## Crystals of four elements: calculated formation energies

The following table reports calculated formation energies for 11 crystals of four elements, obtained with RPA@r2SCAN in VASP. The structures entering the calculations were taken from an earlier relaxation with HSE06. The mean atomic mass is determined by the composition and is therefore not an outcome of the calculations.

\begin{tabular}{lrrr}
\hline
crystal & structure & mean atomic mass (u) & formation energy (eV/atom) \\
\hline
BaSrTi2O6 & R3m & 41.67 & -3.38 \\
Sr2TiSnO6 & Fm-3m & 43.78 & -2.96 \\
Mg2NbAlO6 & Fm-3m & 26.45 & -2.63 \\
HfZn2SiO6 & R3 & 43.33 & -2.63 \\
Ti2SnPbO6 & I4mm & 51.76 & -2.45 \\
BaNbNO2 & P4mm & 55.25 & -2.44 \\
TiZn2SnO6 & R3 & 39.33 & -2.20 \\
TiZn2GeO6 & R3 & 34.73 & -2.19 \\
SrGe2PbO6 & Fm-3m & 53.61 & -2.01 \\
LaAlAu2O4 & C2/m & 77.98 & -2.00 \\
B8SbAsP6 & Amm2 & 29.31 & -0.33 \\
\hline
\end{tabular}

The formation energy does not follow the mean atomic mass in any clear way across the table. The formation energy ranges from -3.38 eV/atom for BaSrTi2O6 to -0.33 eV/atom for B8SbAsP6.